The table below lists the work function and surface energy of 7 films with (010) faces, all calculated with PBE in VASP.

| crystal | crystal structure | film | work function (eV) | surface energy (J/m²) |
|---|---|---|---|---|
| Hf2TiCN2(010) | Imm2 | 6.8 Å | 2.77 | 1.476 |
| Ga(010) | Cmce | 11.6 Å | 4.37 | 0.806 |
| TiAl6Mo(010) | C2/m | 7.6 Å | 4.39 | 1.823 |
| CoNiSiGe(010) | P2_1/m | 6.5 Å | 4.61 | 1.751 |
| TaMo5(010) | Cmmm | 6.7 Å | 4.65 | 2.904 |
| NiPtRu2(010) | C2/m | 6.7 Å | 4.71 | 2.378 |
| W3Mo(010) | Cmmm | 9.0 Å | 4.74 | 3.129 |

The work function was largest for W3Mo(010) (4.74 eV) and smallest for Hf2TiCN2(010) (2.77 eV). In most cases, a crystal with a larger work function also showed a higher surface energy. Ga(010) and Hf2TiCN2(010) were one exception. Although Ga(010) had the larger work function (4.37 eV, against 2.77 eV for Hf2TiCN2(010)), its surface energy of 0.806 J/m² was lower than the 1.476 J/m² of Hf2TiCN2(010). Although the work function was almost equal for CoNiSiGe(010) and TaMo5(010) (4.61 eV, 4.65 eV), the surface energy was 1.751 J/m² for CoNiSiGe(010) and 2.904 J/m² for TaMo5(010).